Here you find 14 crystals of space group I4/mmm. For each of them, the maximum zone-centre phonon frequency without LO shift and mean nearest-neighbour distance were calculated with PBE in VASP 6.6.1, and the table shows the results.

| crystal | max. phonon at Γ, no LO shift (cm⁻¹) | mean nearest-neighbour distance (Å) |
|---|---|---|
| CsRb3I2Br2 | 86 | 3.634 |
| Ba4Sb2O | 188 | 3.052 |
| Na4AsBr | 194 | 3.062 |
| FePt2 | 254 | 2.662 |
| TiTaAl2 | 314 | 2.828 |
| Pt2Si | 322 | 2.490 |
| NbAl3 | 350 | 2.724 |
| LaPd2Si2 | 359 | 2.622 |
| Sr2TiO4 | 537 | 2.126 |
| Sc3In2N5 | 606 | 2.253 |
| Sc3Ga2N5 | 673 | 2.187 |
| ZnIr2B2 | 714 | 2.241 |
| Sc3Al2N5 | 774 | 2.124 |
| BaC2 | 1845 | 1.844 |

The maximum zone-centre phonon frequency without LO shift ranges from 86 cm⁻¹ for CsRb3I2Br2 to 1845 cm⁻¹ for BaC2. If you compare the maximum zone-centre phonon frequency without LO shift and the mean nearest-neighbour distance column, you will see that a higher maximum zone-centre phonon frequency without LO shift mostly goes with a smaller mean nearest-neighbour distance. ZnIr2B2 and Sr2TiO4 go against this tendency. The maximum zone-centre phonon frequency without LO shift is 714 cm⁻¹ for ZnIr2B2 and 537 cm⁻¹ for Sr2TiO4, so it is higher for ZnIr2B2, but the mean nearest-neighbour distance of ZnIr2B2 is larger: 2.241 Å compared with 2.126 Å. Look at the series Sc3Al2N5 774 cm⁻¹, Sc3Ga2N5 673 cm⁻¹, Sc3In2N5 606 cm⁻¹. One element goes down its group from left to right, and the maximum zone-centre phonon frequency without LO shift decreases every time.